**Films that contain gallium, calculated ionisation energy, electron affinity and band gap**

The table below lists the ionisation energy, electron affinity and band gap of 11 films that contain gallium, calculated with PBEsol in GPAW. The crystal structures had been relaxed with PBE before these calculations.

| crystal | crystal structure | film | ionisation energy (eV) | electron affinity (eV) | band gap (eV) |
|---|---|---|---|---|---|
| AlGaPN(11-20) | R3m | 3.5 Å | 5.90 | 3.50 | 2.4 |
| AlGa4P5(100) | Imm2 | 3.9 Å | 5.74 | 3.77 | 2.0 |
| Ga2AsP(11-20) | – | 8 Å, As at the surface | 5.35 | 3.79 | 1.6 |
| GaIn2As3(100) | Imm2 | 4.3 Å | 5.10 | 3.56 | 1.5 |
| GaAlSb2(11-20) | P3m1 | 4.4 Å | 5.28 | 3.84 | 1.4 |
| Al2GaSb3(11-20) | P3m1 | 4.4 Å | 4.93 | 3.57 | 1.4 |
| Al5GaAs6(10-10) | P31m | 12.1 Å | 5.36 | 4.07 | 1.3 |
| GaInAs2(11-20) | R3m | 8.4 Å | 5.00 | 4.08 | 0.9 |
| Ga2BiP(11-20) | R3m | 8.4 Å | 4.55 | 3.89 | 0.7 |
| GaSb(110) | zinc blende | 8.8 Å | 4.47 | 3.89 | 0.6 |
| GaIn2N3(100) | Cmc2_1 | 5.2 Å | 4.98 | 4.77 | 0.2 |

The highest ionisation energy in the table was found for AlGaPN(11-20), at 5.90 eV. The lowest ionisation energy was that of GaSb(110), at 4.47 eV. On the whole, the band gap tended to be larger where the ionisation energy was higher.

An exception to this was found in Al5GaAs6(10-10) compared with GaIn2As3(100): 5.36 eV against 5.10 eV for the ionisation energy, which is higher for Al5GaAs6(10-10), but 1.3 eV against 1.5 eV for the band gap, which is smaller for Al5GaAs6(10-10). Although their ionisation energies were close, 4.93 eV for Al2GaSb3(11-20) and 4.98 eV for GaIn2N3(100), the band gap differed clearly: 1.4 eV against 0.2 eV.